# Results for defect formation energy and density of states near the Fermi level of ruthenium vacancies

The defect formation energy and density of states near the Fermi level of 16 ruthenium vacancies have been calculated with PBE, using Quantum ESPRESSO 7.5. The results are collected in the following table.

```json
[
  {"crystal": "TiRuO4", "crystal structure": "P-42_1m", "defect": "Ru vacancy, cell of 23 atoms", "defect formation energy (eV)": 3.9, "DOS within 0.4 eV of the Fermi level (states/eV per atom)": 0.5},
  {"crystal": "Ru6WMo", "crystal structure": "P-6m2", "defect": "Ru vacancy (site 1 of 2), cell of 23 atoms", "defect formation energy (eV)": 2.8, "DOS within 0.4 eV of the Fermi level (states/eV per atom)": 1.0},
  {"crystal": "RuO2", "crystal structure": "P4_2/mnm", "defect": "Ru vacancy, cell of 23 atoms", "defect formation energy (eV)": 2.6, "DOS within 0.4 eV of the Fermi level (states/eV per atom)": 0.6},
  {"crystal": "Al4CuRu", "crystal structure": "P4/mmm", "defect": "Ru vacancy, cell of 23 atoms", "defect formation energy (eV)": 2.5, "DOS within 0.4 eV of the Fermi level (states/eV per atom)": 0.4},
  {"crystal": "NbAlRu2", "crystal structure": "Heusler", "defect": "Ru vacancy, cell of 31 atoms", "defect formation energy (eV)": 2.5, "DOS within 0.4 eV of the Fermi level (states/eV per atom)": 0.3},
  {"crystal": "TaNb2Ru9", "crystal structure": "P4/mmm", "defect": "Ru vacancy (site 3 of 4), cell of 23 atoms", "defect formation energy (eV)": 2.4, "DOS within 0.4 eV of the Fermi level (states/eV per atom)": 1.2},
  {"crystal": "NbRu3O8", "crystal structure": "Cmmm", "defect": "Ru vacancy (site 2 of 2), cell of 23 atoms", "defect formation energy (eV)": 2.3, "DOS within 0.4 eV of the Fermi level (states/eV per atom)": 0.7},
  {"crystal": "SrRuO3", "crystal structure": "Cmcm", "defect": "Ru vacancy, cell of 29 atoms", "defect formation energy (eV)": 2.2, "DOS within 0.4 eV of the Fermi level (states/eV per atom)": 0.7},
  {"crystal": "Al6NiRh2Ru3", "crystal structure": "Immm", "defect": "Ru vacancy (14-fold site), cell of 23 atoms", "defect formation energy (eV)": 1.5, "DOS within 0.4 eV of the Fermi level (states/eV per atom)": 0.3},
  {"crystal": "ScRuP", "crystal structure": "P-62m", "defect": "Ru vacancy, cell of 26 atoms", "defect formation energy (eV)": 1.2, "DOS within 0.4 eV of the Fermi level (states/eV per atom)": 0.4},
  {"crystal": "RuWN2", "crystal structure": "P3m1", "defect": "Ru vacancy, cell of 35 atoms", "defect formation energy (eV)": 1.2, "DOS within 0.4 eV of the Fermi level (states/eV per atom)": 0.6},
  {"crystal": "BaRu2As2", "crystal structure": "I4/mmm", "defect": "Ru vacancy, cell of 24 atoms", "defect formation energy (eV)": 1.0, "DOS within 0.4 eV of the Fermi level (states/eV per atom)": 0.5},
  {"crystal": "LaAlRu", "crystal structure": "Imma", "defect": "Ru vacancy, +2.25% biaxial strain in the (001) plane, cell of 23 atoms", "defect formation energy (eV)": 0.9, "DOS within 0.4 eV of the Fermi level (states/eV per atom)": 0.7},
  {"crystal": "ZrRu", "crystal structure": "CsCl type", "defect": "Ru vacancy, cell of 31 atoms", "defect formation energy (eV)": 0.6, "DOS within 0.4 eV of the Fermi level (states/eV per atom)": 0.4},
  {"crystal": "TaRuN", "crystal structure": "P4/nmm", "defect": "Ru vacancy, cell of 23 atoms", "defect formation energy (eV)": 0.5, "DOS within 0.4 eV of the Fermi level (states/eV per atom)": 0.6},
  {"crystal": "AlAgRhRu", "crystal structure": "F-43m", "defect": "Ru vacancy, cell of 31 atoms", "defect formation energy (eV)": -0.7, "DOS within 0.4 eV of the Fermi level (states/eV per atom)": 1.0}
]
```

For the Ru vacancy in TiRuO4 a defect formation energy of 3.9 eV was obtained, the highest in the set, and for the Ru vacancy in AlAgRhRu one of -0.7 eV, the lowest. No consistent trend of the density of states near the Fermi level with the defect formation energy could be identified in the table. A mean defect formation energy of 2.8 eV is found for the 4 crystals that contain oxygen, compared with 1.4 eV for the rest.

The defects are taken as neutral, and their energies refer to atoms exchanged with the pure elements.